### Films that contain cadmium: electron affinity, band gap and ionisation energy

All values in the table are calculated. They cover the electron affinity, band gap and ionisation energy of 17 films that contain cadmium and come from HSE06 runs in VASP. The geometries used here come from an earlier relaxation with PBEsol.

| crystal | crystal structure | film | electron affinity (eV) | band gap (eV) | ionisation energy (eV) |
|---|---|---|---|---|---|
| MgCdSnO4(010) | – | 10 Å, Mg at the surface | 4.81 | 2.83 | 7.6 |
| CdS(110) | zinc blende | 6.2 Å | 3.68 | 2.81 | 6.5 |
| CdBiBrO2(010) | P2_1/m | 4.2 Å | 3.24 | 4.13 | 7.4 |
| CdHg2Te2S(010) | – | 14 Å, S at the surface | 4.88 | 0.83 | 5.7 |
| MnCdTe2(11-20) | P3m1 | 9.0 Å | 3.37 | 2.14 | 5.5 |
| Cd2SeS(11-20) | P3m1 | 10.5 Å | 3.94 | 2.52 | 6.5 |
| Zn2CdTe2Se(11-20) | P3m1 | 4.3 Å | 2.91 | 3.14 | 6.1 |
| Cd2AsCl(11-20) | P3m1 | 4.4 Å | 3.40 | 2.55 | 6.0 |
| CdHg2Te3(010) | – | 14 Å, Te at the surface | 4.19 | 1.27 | 5.5 |
| CdO(110) | rock salt | 11.7 Å | 5.15 | 0.40 | 5.5 |
| CdSiCS(11-20) | P3m1 | 10.0 Å | 3.56 | 1.67 | 5.2 |
| CdSe(110) | zinc blende | 10.7 Å | 4.03 | 2.19 | 6.2 |
| CaCd2As2(11-20) | P-3m1 | 4.4 Å | 3.31 | 1.70 | 5.0 |
| ZnCdSe2(010) | Cm | 10.3 Å | 3.70 | 2.62 | 6.3 |
| CdPbS2(100) | Pmn2_1 | 7.7 Å | 3.28 | 2.41 | 5.7 |
| HgCdSe2(11-20) | P3m1 | 8.7 Å | 4.23 | 1.93 | 6.2 |
| MgZn3CdSe5(11-20) | R3m | 8.2 Å | 3.49 | 2.98 | 6.5 |

The highest ionisation energy belongs to MgCdSnO4(010) (7.6 eV), the lowest ionisation energy to CaCd2As2(11-20) (5.0 eV). The ionisation energy generally follows the band gap: where one is larger, the other is usually higher.

The tendency does not hold for Zn2CdTe2Se(11-20) against Cd2SeS(11-20): the band gap is larger for Zn2CdTe2Se(11-20) (3.14 eV against 2.52 eV), whereas its ionisation energy is lower (6.1 eV against 6.5 eV). The mean ionisation energy is 6.8 eV for the 3 crystals that contain oxygen and 5.9 eV for the others.